### Crystals of space group P6_3mc that contain antimony, calculated lattice parameter a and density

For 7 crystals of space group P6_3mc that contain antimony, we calculated the lattice parameter a and density with PBEsol, using SIESTA 5.4.2. The results are collected in the table below.

```
crystal  a (Å)  density (g/cm³)
VSbC2    3.334              5.9
LiBeSb   4.143              4.6
LiCuSb   4.392              6.1
KSnSb    4.395              4.3
LiZnSb   4.403              5.4
KZnSb    4.515              3.7
KMgSb    4.823              2.6
```

KMgSb has the largest lattice parameter a in the table, 4.823 Å, and VSbC2 the smallest, 3.334 Å. As a rule, the lattice parameter a tends to be smaller where the density is higher. Compare LiCuSb and VSbC2: LiCuSb has a higher density, 6.1 g/cm³ against 5.9 g/cm³, and still its lattice parameter a of 4.392 Å is larger than the 3.334 Å of VSbC2. For the 3 entries that contain potassium, the lattice parameter a averages 4.578 Å. The remaining entries average 4.068 Å.